Record of minimum direct gap and density for crystals that contain gallium

Runs in VASP with TM gave the minimum direct gap and density of the 8 crystals that contain gallium listed in the table. Unlike the other columns, the mean atomic mass followed directly from the formula.

| crystal | minimum direct gap (eV) | mean atomic mass (u) | density (g/cm³) |
|---|---|---|---|
| VGaO4 (Cmcm) | 3.2 | 30.8 | 4.450 |
| LiGaC (half-Heusler) | 1.9 | 29.6 | 4.914 |
| Sr3Ga2O6 (I4/mmm) | 1.9 | 45.3 | 5.478 |
| ScGa2N3 (Immm) | 1.7 | 37.7 | 6.127 |
| MgTiGaIr (F-43m) | 1.2 | 83.5 | 9.374 |
| SrTiGaIr (F-43m) | 0.9 | 99.4 | 9.277 |
| GaAgTe2 (I-42d) | 0.6 | 108.2 | 5.995 |
| Ga3CuAs2Se2 (P-4m2) | 0.2 | 72.6 | 5.475 |

VGaO4 came out with the largest minimum direct gap (3.2 eV), while Ga3CuAs2Se2 had the smallest minimum direct gap (0.2 eV). A larger minimum direct gap tended to go with a lower mean atomic mass in this table. SrTiGaIr and Ga3CuAs2Se2 were one exception. Although SrTiGaIr had the larger minimum direct gap (0.9 eV, against 0.2 eV for Ga3CuAs2Se2), its mean atomic mass of 99.4 u was higher than the 72.6 u of Ga3CuAs2Se2.